### Results for aluminium-doped crystals: distance to the site's neighbours and maximum gap near the Fermi level

In this round I calculated distance to the site's neighbours and maximum gap near the Fermi level for 8 aluminium-doped crystals using SIESTA with PBEsol, and I list the values here.

| crystal | crystal structure | defect | mean distance to neighbours (Å) | max. gap near the Fermi level (eV) |
|---|---|---|---|---|
| ZnSiN2 | R3m | Al-doped, −1.6% biaxial strain in the (0001) plane, cell of 28 atoms | 1.799 | 1.2 |
| MgZnO2 | P3m1 | Al-doped, cell of 36 atoms | 1.826 | 1.5 |
| Mg3ZnF8 | Pmmm | Al-doped, cell of 36 atoms | 1.863 | 5.0 |
| WSnO5 | Pmc2_1 | Al-doped, cell of 28 atoms | 1.934 | 0.7 |
| ZrSnO4 | Cmmm | Al-doped, cell of 24 atoms | 1.971 | 2.0 |
| Cs2CdSe2O6 | R-3m | Al-doped, cell of 44 atoms | 1.984 | 3.3 |
| Cd3HgS4 | Amm2 | Al-doped, cell of 32 atoms | 2.309 | 0.8 |
| Zn2SeS | R3m | Al-doped, cell of 28 atoms | 2.405 | 1.5 |

The distance to the site's neighbours ranges from 1.799 Å for Al-doped ZnSiN2 to 2.405 Å for Al-doped Zn2SeS. As far as these results go, there is no clear link between maximum gap near the Fermi level and distance to the site's neighbours.